Volume per atom, maximum zone-centre phonon frequency without LO shift and minimum optical phonon frequency of crystals of space group Amm2

The table we put together listed the volume per atom, maximum zone-centre phonon frequency without LO shift and minimum optical phonon frequency of 8 crystals of space group Amm2, all calculated with PET-OMat-S in UPET 0.3.1.

| crystal | volume per atom (Å³) | max. phonon at Γ, no LO shift (cm⁻¹) | min. optical phonon at Γ (cm⁻¹) |
|---|---|---|---|
| GeSiO3 | 12.05 | 901.9 | -60 |
| VGe2SbO6 | 16.98 | 850.4 | -154 |
| Ta2Nb3CN4 | 11.16 | 640.1 | 100 |
| MgCo3O4 | 12.88 | 561.4 | 62 |
| Al5Ag3 | 16.89 | 300.4 | 65 |
| Pd5RuGe3 | 15.38 | 262.7 | 34 |
| Ga3InSb4 | 31.66 | 200.3 | 31 |
| GaIn3Ag3Au | 20.42 | 153.9 | 25 |

We saw maximum zone-centre phonon frequency without LO shift run against volume per atom in the main, so that a larger volume per atom usually went with a lower maximum zone-centre phonon frequency without LO shift. Take VGe2SbO6 and MgCo3O4. VGe2SbO6 had a larger volume per atom (16.98 Å³ vs. 12.88 Å³) but a higher maximum zone-centre phonon frequency without LO shift (850.4 cm⁻¹ vs. 561.4 cm⁻¹), which went against the trend. Of all the crystals, Ga3InSb4 had the largest volume per atom, 31.66 Å³, and Ta2Nb3CN4 had the smallest volume per atom, 11.16 Å³. A negative entry in the phonon table was our way of marking an imaginary frequency. We took any such entry to mean the structure was not stable in this form.